## Minimum direct gaps of crystals that contain arsenic

For 8 crystals that contain arsenic, the minimum direct gaps were calculated with PBE+D3(BJ) in Quantum ESPRESSO and are given in the table. Mean atomic masses are taken from the chemical formula and are not results of the calculations.

| crystal | mean atomic mass (u) | minimum direct gap (eV) |
|---|---|---|
| Hg3AsSe4I (P6_3mc) | 124 | 1.2 |
| AsI3 (P-31m) | 114 | 2.0 |
| SiPbAsP (R3m) | 85 | 0.9 |
| AlSb2AsP2 (Cm) | 68 | 0.5 |
| RbMg2AsSe (I-4m2) | 58 | 0.7 |
| AlB5As6 (P-6m2) | 44 | 0.6 |
| Li2Be2SbAs (P-6m2) | 38 | 1.3 |
| Al2BAsN4 (Cm) | 24 | 1.8 |

Sorting by the mean atomic mass does not bring the minimum direct gap into any recognisable order. A minimum direct gap of 2.0 eV is calculated for AsI3, the largest value in the table. The smallest, 0.5 eV, belongs to AlSb2AsP2.